The table reports entropy at 298 K, estimated Vickers hardness and heat capacity at 300 K for 10 crystals of space group P-4m2 that contain phosphorus. These values were not measured but calculated, with PET-OMAD-S in UPET 0.3.1. The column of mean atomic masses is given by the formula of each crystal rather than by the calculations.

| crystal | entropy at 298 K (J/(K·mol of atoms)) | mean atomic mass (u) | estimated Vickers hardness (GPa) | isobaric heat capacity at 300 K (J/(K·mol of atoms)) |
|---|---|---|---|---|
| InB3P4 | 16 | 34 | 11 | 17.66 |
| InBP2 | 22 | 47 | 8 | 20.13 |
| Ga2PN | 22 | 46 | 10 | 20.64 |
| Al4AsP3 | 23 | 34 | 6 | 21.13 |
| Al3InP4 | 24 | 40 | 6 | 21.28 |
| GaAlP2 | 24 | 40 | 7 | 21.38 |
| AlInP2 | 27 | 51 | 5 | 21.78 |
| Ga4AsP3 | 29 | 56 | 7 | 22.39 |
| GaInP2 | 30 | 62 | 5 | 22.43 |
| In2SbP | 39 | 96 | 4 | 23.61 |

Crystals with a higher entropy at 298 K tend to have a lower estimated Vickers hardness. Counter to the trend, Ga4AsP3 shows an estimated Vickers hardness of 7 GPa, which is higher than the 6 GPa found for Al4AsP3, even though Ga4AsP3 has the higher entropy at 298 K (29 J/(K·mol of atoms) against 23 J/(K·mol of atoms)). Values of the estimated Vickers hardness range from 4 GPa for In2SbP to 11 GPa for InB3P4.